**Crystals that contain nitrogen, calculated formation energy and degree of spin polarisation near the Fermi level**

All values in this table were calculated with PBE, using VASP 6.6.1. It covers the formation energy and degree of spin polarisation near the Fermi level of 12 crystals that contain nitrogen.

| crystal | formation energy (eV/atom) | degree of spin polarisation (%) |
|---|---|---|
| Zr2CrN3 (I4/mmm) | -1.29 | 3 |
| TiV4CN4 (P3m1) | -0.98 | 6 |
| CoNi3N (R3m) | 0.24 | 20 |
| MoTeBr2N2 (P-6m2) | 0.29 | 3 |
| ZrVN2 (Pmmn) | -1.30 | 40 |
| Zr2TiVN4 (P4mm) | -1.49 | 28 |
| HfCr2AlN4 (P2/m) | -0.91 | 81 |
| Ni8CN (Fm-3m) | 0.14 | 43 |
| Mn6NiIrN2 (Fm-3m) | -0.16 | 27 |
| Nb4VN5 (I4/mmm) | -0.99 | 17 |
| Ti2Cr2MoN5 (R3m) | -0.91 | 27 |
| ZrHfCrN3 (I4mm) | -1.32 | 5 |

The degree of spin polarisation near the Fermi level and the formation energy appeared unrelated for this set. The formation energy ranged from -1.49 eV/atom for Zr2TiVN4 to 0.29 eV/atom for MoTeBr2N2.